### Mean nearest-neighbour distance and ionisation energy of films with (110) faces that contain bismuth

This table holds the mean nearest-neighbour distance and ionisation energy of 9 films with (110) faces that contain bismuth. The numbers come from PBEsol calculations run in GPAW.

\begin{tabular}{lrrrr}
\hline
crystal & crystal structure & film & mean nearest-neighbour distance (Å) & ionisation energy (eV) \\
\hline
TaBiO4(110) & I4\_1/amd & 5.3 Å & 1.9108 & 7.49 \\
Ga2BiSb(110) & – & 9 Å, Sb at the surface & 2.6816 & 4.46 \\
NbBiTe4(110) & Imma & 5.7 Å & 2.7012 & 4.63 \\
GaBi(110) & – & 9 Å, Bi at the surface & 2.7304 & 4.10 \\
KBiS2(110) & P4/mmm & 17.8 Å & 2.7378 & 4.31 \\
InBi(110) & zinc blende & 9.5 Å & 2.8940 & 4.18 \\
Ca2AuBi(110) & Heusler & 5.3 Å & 3.0279 & 3.24 \\
Na3Bi(110) & Fm-3m & 5.4 Å & 3.1355 & 2.98 \\
CsNa2Bi(110) & Heusler & 11.5 Å & 3.3227 & 2.49 \\
\hline
\end{tabular}

As a rule, a larger mean nearest-neighbour distance comes with a lower ionisation energy. There may be exceptions. The trend is not strict. For NbBiTe4(110) the mean nearest-neighbour distance is 2.7012 Å, for Ga2BiSb(110) it is 2.6816 Å. So NbBiTe4(110) has the larger mean nearest-neighbour distance. But the ionisation energy of NbBiTe4(110) (4.63 eV) is higher than that of Ga2BiSb(110) (4.46 eV). CsNa2Bi(110) has the lowest ionisation energy of all entries. TaBiO4(110) has the highest ionisation energy.